# Surface energy and mean nearest-neighbour distance of films with (001) faces

Here we give calculated surface energy and mean nearest-neighbour distance for 21 films with (001) faces. All values come from rigid-ion Morse runs in LAMMPS.

| crystal | crystal structure | film | surface energy (J/m²) | mean nearest-neighbour distance (Å) |
|---|---|---|---|---|
| Ba2ZrO4(001) | I4/mmm | 20.2 Å | 0.62 | 2.29 |
| MnO(001) | rock salt | 13.3 Å | 0.96 | 2.22 |
| MgO(001) | rock salt | 4.3 Å | 1.10 | 2.12 |
| SrMgO2(001) | Pnma | 10.8 Å | 1.12 | 2.10 |
| Mg2ZnO3(001) | I4/mmm | 19.0 Å | 1.10 | 2.10 |
| NiO(001) | rock salt | 6.1 Å | 1.11 | 2.09 |
| SrZnO2(001) | Pnma | 5.6 Å | 1.08 | 2.03 |
| SnO2(001) | rutile | 8.1 Å | 2.57 | 1.97 |
| ZnSnO3(001) | C2/m | 5.8 Å | 1.07 | 1.95 |
| ZrTiO4(001) | P2/c | 7.7 Å | 1.44 | 1.94 |
| ScAlO3(001) | Pnma | 4.9 Å | 2.11 | 1.89 |
| GeSnO4(001) | P2_1/c | 7.4 Å | 2.16 | 1.84 |
| MgTi2O5(001) | Cmcm | 9.9 Å | 1.41 | 1.84 |
| GeO2(001) | Pbcn | 7.2 Å | 2.03 | 1.81 |
| MgGeO3(001) | C2/c | 7.7 Å | 1.70 | 1.76 |
| SiGeO4(001) | P2_1/c | 9.4 Å | 2.06 | 1.73 |
| LiAlO2(001) | P4_12_12 | 6.3 Å | 1.98 | 1.73 |
| ZrSiO4(001) | I4_1/a | 5.3 Å | 1.68 | 1.71 |
| Al2O3(001) | C2/m | 5.4 Å | 1.91 | 1.70 |
| MgSiO3(001) | C2/c | 9.8 Å | 1.55 | 1.66 |
| Al2Si2O7(001) | C2/c | 13.2 Å | 2.39 | 1.61 |

- The highest surface energy in the table belongs to SnO2(001) (2.57 J/m²), the lowest to Ba2ZrO4(001) (0.62 J/m²).
- On the whole, entries whose surface energy is higher show a smaller mean nearest-neighbour distance.
- SnO2(001) runs against this trend: its surface energy is higher than that of MgSiO3(001) (2.57 J/m² against 1.55 J/m²), yet its mean nearest-neighbour distance, at 1.97 Å, is larger than the 1.66 Å of MgSiO3(001).
- A further case is ScAlO3(001) against ZrSiO4(001). With 2.11 J/m², ScAlO3(001) has the higher surface energy (against 1.68 J/m²), but its mean nearest-neighbour distance is larger, at 1.89 Å compared with 1.71 Å.
- Taken as a group, the 4 crystals that contain aluminium have a mean surface energy of 2.10 J/m², while the others have one of 1.46 J/m².